### Point defects in crystals that contain tantalum: calculated outward shift of the neighbours and defect formation energy

This table covers 13 point defects in crystals that contain tantalum. The columns give outward shift of the neighbours and defect formation energy, calculated with PET-OMAD-S using UPET.

| crystal | crystal structure | defect | mean outward shift of neighbours (Å) | defect formation energy (eV) |
|---|---|---|---|---|
| TaNbP4 | Cm | Nb-on-Ta antisite, cell of 36 atoms | 0.00 | 0.0 |
| Sr2TiTaO6 | P4/mmm | Sr vacancy, cell of 29 atoms | 0.07 | 2.7 |
| TaNb2C3 | I4/mmm | C-on-Nb antisite, cell of 30 atoms | −0.03 | 8.0 |
| TaMoN2 | P-6m2 | Ta-on-Mo antisite, cell of 36 atoms | 0.00 | −2.0 |
| TaSi2 | Fddd | Ta vacancy, cell of 35 atoms | −0.05 | 3.3 |
| TaWMo | I4mm | W vacancy, cell of 26 atoms | −0.02 | 3.7 |
| TaWC | P3m1 | Ta vacancy, cell of 26 atoms | 0.00 | 4.0 |
| TaNbN2 | P-6m2 | N vacancy (next to 6 Ta), cell of 31 atoms | 0.01 | 4.3 |
| TaNbMoSi6 | P2 | Si vacancy (next to 1 Mo, 1 Nb, 9 Si and 3 Ta), cell of 35 atoms | −0.03 | 1.9 |
| Ba3Ti2TaO9 | Cmmm | Ti vacancy, cell of 29 atoms | 0.18 | 9.0 |
| Ta6CN2 | P312 | N vacancy (site 2 of 2), cell of 26 atoms | 0.00 | 3.9 |
| TaNbAl6 | Cmmm | Nb-on-Ta antisite, −0.75% biaxial strain in the (010) plane, cell of 32 atoms | 0.00 | −0.4 |
| TaSiC2 | P6_3mc | Si-on-C antisite (4-fold site), cell of 32 atoms | 0.34 | 2.7 |

The defect formation energy ranges from −2.0 eV for the Ta-on-Mo antisite in TaMoN2 to 9.0 eV for the Ti vacancy in Ba3Ti2TaO9. In these data, the outward shift of the neighbours does not follow the defect formation energy in any clear way.

Each defect is neutral. Its energy is given for atoms exchanged with the pure elements.